The mean nearest-neighbour distance and layer spacing of sheets that contain lutetium

The following table lists 6 sheets that contain lutetium together with their mean nearest-neighbour distance and layer spacing, values that were obtained from PBE+D3(BJ) calculations carried out in VASP.

```
crystal                      form  mean nearest-neighbour distance (Å)  layer spacing (Å)
LuScBr2O2                2 layers                                 2.43             8.3181
LuTaSe2S2                2 layers                                 2.53             5.8528
LaLuGeI2   turned 180°, I over Lu                                 3.03            10.5622
LaLuTe6                  2 layers                                 3.11            12.7400
LuNbSe6                  2 layers                                 2.59             9.4950
LuNbS6                   2 layers                                 2.31             9.0185
```

The largest layer spacing in the table is found for LaLuTe6, namely 12.7400 Å, and the smallest for LuTaSe2S2, namely 5.8528 Å. The mean nearest-neighbour distance and the layer spacing broadly move together in this set, so that crystals with a larger mean nearest-neighbour distance mostly show a larger layer spacing as well. The comparison between LuTaSe2S2 and LuNbS6 does not fit this picture. The mean nearest-neighbour distance of LuTaSe2S2 is 2.53 Å, larger than the 2.31 Å of LuNbS6, but the layer spacing of LuTaSe2S2 is smaller, at 5.8528 Å compared with 9.0185 Å.